# The static permittivity, band gap and birefringence of crystals of space group P-62m that contain oxygen

For 7 crystals of space group P-62m that contain oxygen, the static permittivity, band gap and birefringence were calculated with PBEsol using VASP, and the results are collected in the following table.

| crystal | static relative permittivity | band gap (eV) | birefringence, extraordinary less ordinary index |
|---|---|---|---|
| NaO | 6 | 1.818 | 0.137 |
| KO | 7 | 2.228 | 0.068 |
| RbO | 8 | 2.001 | 0.052 |
| LiO | 9 | 1.887 | 0.300 |
| Sr2H3NO6 | 9 | 2.732 | -0.087 |
| Ba2H3NO6 | 10 | 2.558 | -0.052 |
| Ca2H3NO6 | 11 | 2.726 | -0.117 |

Sorting the crystals by birefringence reveals a general tendency for the band gap to be smaller where the birefringence is higher. A counterexample is provided by KO, whose birefringence of 0.068 is higher than the 0.052 of RbO, while its band gap of 2.228 eV is larger than that of RbO, which is 2.001 eV. Averaged over the 3 crystals that contain hydrogen, the band gap is 2.672 eV, compared with 1.984 eV for the others.